# Crystals that contain barium: calculated density and elastic constant C13

For 6 crystals that contain barium, the density and elastic constant C13 were calculated with optB88-vdW using CP2K 2026.2 and are given below.

| crystal | density (g/cm³) | C13 (GPa) |
|---|---|---|
| BaTiS3 (P3m1) | 3.868 | 46 |
| BaZrS3 (P3m1) | 4.157 | 46 |
| BaIBr (P3m1) | 4.167 | 10 |
| Ba2TiO4 (I4/mmm) | 5.821 | 62 |
| Ba2ZrO4 (I4/mmm) | 5.856 | 64 |
| Ba2HfO4 (I4/mmm) | 7.227 | 64 |

Crystals with a higher density mostly have a higher elastic constant C13 as well. BaIBr does not follow this tendency: its density is higher than that of BaTiS3 (4.167 g/cm³ compared with 3.868 g/cm³), yet its elastic constant C13 is lower (10 GPa compared with 46 GPa). Along Ba2TiO4 5.821 g/cm³, Ba2ZrO4 5.856 g/cm³, Ba2HfO4 7.227 g/cm³, where a single element moves down its group, the density grows at each step.